**Crystals of space group Pa-3 that contain sulfur: lattice parameter a, density and formation energy**

This table holds calculated lattice parameter a, density and formation energy for 7 crystals of space group Pa-3 that contain sulfur. The method is r2SCAN+D3(BJ), and the program is VASP 6.6.1.

| crystal | a (Å) | density (g/cm³) | formation energy (eV/atom) |
|---|---|---|---|
| TiS2 | 5.97 | 3.498 | −1.2653 |
| GeS2 | 5.95 | 4.316 | −0.0415 |
| NbS2 | 6.06 | 4.692 | −0.8705 |
| BiS2 | 6.70 | 6.030 | −0.0915 |
| RuS2 | 5.61 | 6.229 | −0.8137 |
| TaS2 | 6.04 | 7.401 | −0.8362 |
| PtS2 | 5.84 | 8.655 | −0.2392 |

No clear link between formation energy and density appears here.